**Mean nearest-neighbour distance and density across crystals of two elements**

We calculate the mean nearest-neighbour distance and density of 8 crystals of two elements with PET-OMat-S, running UPET, and collect the results in this table. The mean atomic mass does not come from the calculations. It follows directly from the formula.

| crystal | mean atomic mass (u) | mean nearest-neighbour distance (Å) | density (g/cm³) |
|---|---|---|---|
| Pt3Ir (P4/mmm) | 194.4 | 2.7540 | 21.052 |
| Al3Pd5 (Pbam) | 76.6 | 2.5631 | 8.689 |
| MgO (P4_2/mnm) | 20.2 | 1.9734 | 2.619 |
| BiO2 (I4_1/amd) | 80.3 | 2.2458 | 7.347 |
| BaSi2 (P4_332) | 64.5 | 2.7799 | 4.139 |
| LiPt2 (cubic Laves) | 132.4 | 2.7798 | 12.837 |
| VAl3 (I4/mmm) | 33.0 | 2.6567 | 3.721 |
| CrFe3 (Fm-3m) | 54.9 | 2.4501 | 8.049 |

In most cases, a crystal whose density is higher also has a higher mean atomic mass. Compare Al3Pd5 with BiO2: Al3Pd5 has a higher density (8.689 g/cm³ against 7.347 g/cm³), and still its mean atomic mass is lower (76.6 u against 80.3 u).

The heavier atoms of BiO2 would raise its density, but each occupies 18.2 Å³, while each atom of Al3Pd5 occupies 14.6 Å³. That difference in volume makes BiO2 the less dense crystal. MgO shows the lowest density (2.619 g/cm³), while Pt3Ir shows the highest (21.052 g/cm³).